### Formation energy, mean nearest-neighbour distance and density of crystals that contain titanium

We look at 10 crystals that contain titanium. The table gives their formation energy, mean nearest-neighbour distance and density. The values were calculated in VASP with PBE.

| crystal | structure | formation energy (eV/atom) | mean nearest-neighbour distance (Å) | density (g/cm³) |
|---|---|---|---|---|
| TiCdPd2 | P4/mmm | −0.500 | 2.7470 | 9.125 |
| TiAl | Amm2 | −0.271 | 2.7397 | 3.787 |
| Ti3Sb | Pm-3n | −0.376 | 2.6868 | 6.198 |
| Ti2GaSi | P6_3/mmc | −0.310 | 2.5534 | 4.628 |
| Ti3AlB2 | P6_3/mmc | −0.351 | 2.3255 | 3.829 |
| Hf6TiC7 | R-3m | −0.977 | 2.2979 | 11.671 |
| Zr2HfTiN4 | Imm2 | −1.665 | 2.2314 | 8.439 |
| CaTiSnPbO6 | F-43m | −2.223 | 2.1429 | 6.564 |
| La2Ti3ZnO10 | I-4m2 | −3.026 | 1.9898 | 5.313 |
| TiSiO4 | P2 | −2.914 | 1.6832 | 2.325 |

Of all the crystals, Hf6TiC7 has the highest density. It is 11.671 g/cm³. At the other end stands TiSiO4, with 2.325 g/cm³. Is the formation energy related to the density here? The table shows no clear link.

Keep in mind that calculations of this kind cannot tell us whether every crystal here can be made. Some are known only on paper.